Using Quantum ESPRESSO with PBE+D3(BJ), we computed the defect formation energy and maximum gap near the Fermi level for a set of 6 point defects in crystals that contain zinc, listed in the table that follows.

| crystal | crystal structure | defect | defect formation energy (eV) | max. gap near the Fermi level (eV) |
|---|---|---|---|---|
| ZnIn2S4 | R3m | Zn vacancy, cell of 27 atoms | 3.95 | 0.281 |
| ZnSiN2 | R3m | H interstitial, cell of 29 atoms | 1.45 | 0.904 |
| MgZn2Sn3O6 | Pm | O interstitial, cell of 25 atoms | -2.85 | 1.230 |
| ZnO | rock salt | O vacancy, cell of 31 atoms | 1.45 | 1.325 |
| ZnSnTeSe | R3m | Zn vacancy, cell of 27 atoms | 0.69 | 0.654 |
| ZnI2O6 | P3 | I vacancy (site 2 of 2), cell of 26 atoms | 7.17 | 1.571 |

The maximum gap near the Fermi level does not follow the defect formation energy in any obvious way here. The highest defect formation energy belongs to the I vacancy in ZnI2O6 and the lowest defect formation energy to the O interstitial in MgZn2Sn3O6, with 7.17 eV and -2.85 eV respectively. The energies below are for neutral defects, taking the pure elements as the source and sink of atoms.